# Point defects in crystals that contain tin, with calculated distance to the site's neighbours and change in volume per atom

This table holds calculated distance to the site's neighbours and change in volume per atom for 15 point defects in crystals that contain tin. The method was PET-OMat-S, and the program UPET.

```
crystal	crystal structure	defect	mean distance to neighbours (Å)	change in volume (%)
In3Au4Sn3	P3m1	25% Pt	2.8133	-2.966
Ag2HgSnTe2Se2	Fmm2	Ga-doped, cell of 32 atoms	2.5787	-1.795
AgSnSe2	R-3m	Ga-doped, cell of 28 atoms	2.7317	-1.687
Ge7Sn	P3m1	Al-doped, cell of 32 atoms	2.4793	-1.673
ZnHgSn2Sb4	I-4	Al-doped, cell of 32 atoms	2.7175	-1.613
Sn2TeSe	R-3m	As-doped, cell of 28 atoms	2.9353	-0.897
Si6Ge5Sn	P3m1	P-doped, cell of 36 atoms	2.4893	-0.257
Sn5Se7	C2/m	6.67% Bi	2.8125	-0.219
SnSe	rock salt	6.25% Bi	3.0304	0.443
Cd2Sn2Sb3P	C2	Pb-doped, cell of 32 atoms	2.8808	0.559
SnC	P6_3mc	6.25% B	2.2125	1.188
Mg2SiSnN4	I-4	Ga-doped, +3% biaxial strain in the (001) plane, cell of 32 atoms	1.9647	1.821
LiAuSn2	P-3m1	Cd-doped, cell of 36 atoms	3.0414	2.191
Si2SnN4	P2_1/m	Sb-doped, cell of 28 atoms	1.9837	3.927
BaSnO3	cubic perovskite	16.7% S	2.4942	12.489
```

The values of the distance to the site's neighbours and of the change in volume per atom appear unrelated in this table.